For this report, 9 sheets that contain cadmium were studied. Their minimum direct gap and electron affinity, as calculated with PBE+D3(BJ) in GPAW 26.7.0, are shown in the table.

| crystal | form | minimum direct gap (eV) | electron affinity (eV) |
|---|---|---|---|
| CdBr2 | single layer | 3.3 | 3.90 |
| CdHgCl4 | 2 layers | 2.7 | 5.00 |
| CdF2 | parallel, F over a deeper F | 3.5 | 5.29 |
| TiCdCl6 | single layer | 2.1 | 5.77 |
| CdGeI4 | single layer | 2.5 | 3.89 |
| Cd2I3Cl | single layer | 2.3 | 4.03 |
| CdI2 | parallel, I over I | 2.6 | 3.89 |
| CaCdBr4 | 2 layers | 3.3 | 4.11 |
| CaCdCl4 | single layer | 4.2 | 3.91 |

For this set of crystals, the electron affinity does not follow the minimum direct gap in any obvious way.